Calculations with PBE in SIESTA gave the effective hole mass and minimum direct gap for 12 crystals that contain germanium, which are tabulated below.

```
crystal    structure  hole mass (mₑ)  minimum direct gap (eV)
Si4GePbN8        R3m            1.03                      0.9
HfSiGe2O8       Immm            1.66                      1.8
Ti3GeO8         Cmmm            2.04                      1.4
Hf2SiGeO8       Pmmm            1.81                      1.5
Si4GeSnN8        R3m            1.23                      2.2
SiGe2PbO8         P3            3.11                      1.7
Ca2TiGeN4        I-4            2.03                      2.8
Ba2GeTe3       P-3m1            1.89                      0.6
HfGeO4        I4_1md            1.77                      1.6
Zn5GeO6         P3m1            3.03                      1.0
Hf2SiGeO8       Cmm2            2.08                      2.4
BaGeO3        P6_3mc            2.19                      3.0
```

No clear relation between the minimum direct gap and the effective hole mass was found in this table. The calculations placed SiGe2PbO8 at the top of the range in effective hole mass, with 3.11 mₑ, and Si4GePbN8 at the bottom, with 1.03 mₑ. A mean effective hole mass of 1.43 mₑ was found for the 3 crystals that contain nitrogen, and one of 2.18 mₑ for the rest. The calculations did not show that all of the crystals can be prepared. Some of them exist only on paper.